The table below lists the Young's modulus, mean nearest-neighbour distance, elastic constant C44 and minimum optical phonon frequency of 14 crystals of four elements, calculated with PBE in Quantum ESPRESSO 7.5.

| crystal | Young's modulus (GPa) | mean nearest-neighbour distance (Å) | C44 (GPa) | min. optical phonon at Γ (cm⁻¹) |
|---|---|---|---|---|
| Ba2AlSbO6 (P4/mmm) | 232 | 2.1576 | 114 | 105.7 |
| AlGaIn2O6 (P-6m2) | 208 | 1.9837 | 98 | 85.6 |
| AlGaCu2O4 (P-3m1) | 180 | 1.8997 | 34 | 61.8 |
| Sr2TiPbO6 (Fm-3m) | 175 | 2.1658 | 57 | -170.4 |
| Mg4Al6SO12 (I-43m) | 109 | 1.8474 | 51 | 153.2 |
| Sr2CaMoO6 (Fm-3m) | 87 | 2.1561 | 13 | -179.2 |
| CaLiInF6 (P-31c) | 67 | 2.1066 | 38 | 79.2 |
| BaIn2SbP (P6_3mc) | 57 | 2.9036 | 23 | 27.3 |
| KPb2PCl2 (P-6m2) | 36 | 3.0472 | 15 | 37.3 |
| K2CaIN (P4/mmm) | 34 | 2.8346 | 16 | -70.7 |
| RbPb2PBr2 (P-6m2) | 34 | 3.1892 | 16 | 33.2 |
| KAgSiF6 (F-43m) | 27 | 1.9431 | 8 | -39.4 |
| CsPbBrCl2 (P4/mmm) | 23 | 3.1311 | 4 | -28.2 |
| Ca2Zn2SeS3 (P3m1) | 17 | 2.5122 | 1 | 12.3 |

Ba2AlSbO6 came out with the highest Young's modulus, 232 GPa, while Ca2Zn2SeS3 had the lowest Young's modulus, 17 GPa. Crystals with a higher elastic constant C44 mostly had a higher Young's modulus as well, though not in every case. K2CaIN and Sr2CaMoO6 went against the tendency. The elastic constant C44 was higher for K2CaIN (16 GPa) than for Sr2CaMoO6 (13 GPa), while the Young's modulus of K2CaIN (34 GPa) was lower than that of Sr2CaMoO6 (87 GPa). The table gave imaginary frequencies with a minus sign. Where these occurred, the structure in this form was not stable.